Calculations with optB88-vdW in SIESTA 5.4.2 give the Debye temperature, lattice parameter a and longitudinal speed of sound of the 6 crystals of space group Fm-3m collected in the table. The column for mean atomic mass is included for comparison. It is fixed by the formula rather than obtained from the calculations.

| crystal | elastic Debye temperature (K) | a (Å) | mean atomic mass (u) | longitudinal speed of sound (km/s) |
|---|---|---|---|---|
| SrYPb6 | 127 | 9.95 | 177.47 | 2.50 |
| Cs2AgBiBr6 | 143 | 11.41 | 106.21 | 2.83 |
| Cs2InAgBr6 | 153 | 11.14 | 96.79 | 2.94 |
| Ba2ZrPbO6 | 442 | 8.57 | 66.91 | 5.81 |
| NbAlPb2O6 | 470 | 7.92 | 63.03 | 5.90 |
| Ba2TiPbO6 | 463 | 8.37 | 62.57 | 5.85 |

Here Debye temperature and longitudinal speed of sound put the crystals in identical order, without a single exception. No crystal in the table exceeds NbAlPb2O6 in Debye temperature, which reaches 470 K there, and none falls below SrYPb6, at 127 K. Dividing the table into the 3 crystals that contain oxygen and those that do not gives mean Debye temperature values of 458 K and 141 K respectively.